### Calculated lattice parameter a, density and maximum zone-centre phonon frequency without LO shift of crystals of space group Fm-3m that contain tungsten

The table below lists the lattice parameter a, density and maximum zone-centre phonon frequency without LO shift of 8 crystals of space group Fm-3m that contain tungsten. All values were calculated with r2SCAN in VASP.

```
crystal   a (Å)  density (g/cm³)  max. phonon at Γ, no LO shift (cm⁻¹)
AgW3      6.382           16.852                                 169.1
FeW3      6.217           16.791                                 212.7
W3Mo      6.336           16.905                                 223.4
NbW3      6.380           16.481                                 248.3
V3W       6.063           10.035                                 286.0
Ba2MnWO6  8.214            7.305                                 805.9
Ba2CaWO6  8.422            6.611                                 843.9
Ba2CdWO6  8.382            7.523                                 845.9
```

- The maximum zone-centre phonon frequency without LO shift spans a range from 169.1 cm⁻¹ for AgW3 up to 845.9 cm⁻¹ for Ba2CdWO6, which mark the lowest and highest values in the set.
- The density mostly runs against the maximum zone-centre phonon frequency without LO shift. Crystals whose maximum zone-centre phonon frequency without LO shift is higher generally show a lower density.
- A case that breaks the pattern is W3Mo. Its maximum zone-centre phonon frequency without LO shift of 223.4 cm⁻¹ is higher than the 169.1 cm⁻¹ of AgW3, and yet its density, at 16.905 g/cm³, is higher than the 16.852 g/cm³ of AgW3.
- A mean maximum zone-centre phonon frequency without LO shift of 831.9 cm⁻¹ is found for the 3 crystals that contain oxygen, against 227.9 cm⁻¹ for the remaining ones.